Electron affinity, minimum direct gap and ionisation energy of films that contain silicon

This table holds calculated electron affinity, minimum direct gap and ionisation energy of 10 films that contain silicon. Method: PBE+D3, program: GPAW. The crystal structures were relaxed beforehand with PBEsol.

| crystal | crystal structure | film | electron affinity (eV) | minimum direct gap (eV) | ionisation energy (eV) |
|---|---|---|---|---|---|
| BeSiP2(11-20) | R3m | 7.2 Å | 4.81 | 0.93 | 5.4 |
| Si5C(100) | I-4m2 | 7.1 Å, H-capped | 3.81 | 0.19 | 4.0 |
| SnGeSiC(11-20) | P3m1 | 7.4 Å | 4.19 | 0.31 | 4.5 |
| Si3N4(0001) | P6_3/m | 4.4 Å | 4.41 | 1.37 | 5.7 |
| SiO2(0001) | P3_221 | 9.1 Å | 4.55 | 3.84 | 8.3 |
| SrAl2Si2(11-20) | P-3m1 | 8.4 Å | 3.21 | 0.81 | 3.7 |
| Si2N2O(110) | Cmc2_1 | 9.4 Å | 3.01 | 3.88 | 6.7 |
| SiC(11-20) | wurtzite | 4.6 Å, H-capped | 1.85 | 3.68 | 5.5 |
| MgSiAs2(110) | I-42d | 12.6 Å | 4.26 | 0.99 | 5.2 |
| SnSiO4(100) | Pmn2_1 | 8.9 Å | 5.79 | 0.58 | 6.4 |

Where the ionisation energy is higher, the minimum direct gap is usually larger too. The trend fails for SnSiO4(100) against MgSiAs2(110). Ionisation energy: 6.4 eV and 5.2 eV. Minimum direct gap: 0.58 eV and 0.99 eV. So SnSiO4(100) has the higher ionisation energy, yet its minimum direct gap is smaller. The 3 crystals that contain oxygen have a mean ionisation energy of 7.1 eV, the others one of 4.9 eV. The highest ionisation energy belongs to SiO2(0001) (8.3 eV), the lowest to SrAl2Si2(11-20) (3.7 eV).